## Crystals that contain oxygen: net spin moments per atom

For 13 crystals that contain oxygen I ran LDA calculations in VASP. The table shows the resulting net spin moments per atom. I took the crystal structures from an earlier relaxation with PBEsol and did not relax them again. The average atomic mass is fixed by the formula, so it doesn't depend on the calculations.

| crystal | net moment per atom (μB) | mean atomic mass (u) |
|---|---|---|
| MnSnO3 (R3c) | 0.0 | 44.33 |
| RuWO5 (P4/nmm) | 0.0 | 52.13 |
| Mn5O8 (C2/m) | 0.1 | 30.98 |
| Ti5VO10 (Amm2) | 0.1 | 28.14 |
| VSnO4 (Pmn2_1) | 0.2 | 38.94 |
| TiNb2VO8 (Cm) | 0.2 | 34.38 |
| Sr2NiWO6 (Fm-3m) | 0.2 | 51.38 |
| Fe3TeO6 (R3) | 0.4 | 39.11 |
| V2MnO6 (C2/m) | 0.6 | 28.09 |
| FeTeO4 (Cmmm) | 0.7 | 41.24 |
| Na2MnO2 (P-3m1) | 0.8 | 26.58 |
| MnCr2O4 (spinel) | 0.9 | 31.85 |
| Fe2PbS2O (Pmmn) | 0.9 | 66.50 |

Ti5VO10 and V2MnO6 have nearly the same mean atomic mass (28.14 u and 28.09 u), but their net spin moment per atom differs clearly: 0.1 μB against 0.6 μB. As far as I can tell, the net spin moment per atom doesn't follow the mean atomic mass here, in either direction. The 3 crystals that contain iron have a mean net spin moment per atom of 0.7 μB, the others one of 0.3 μB.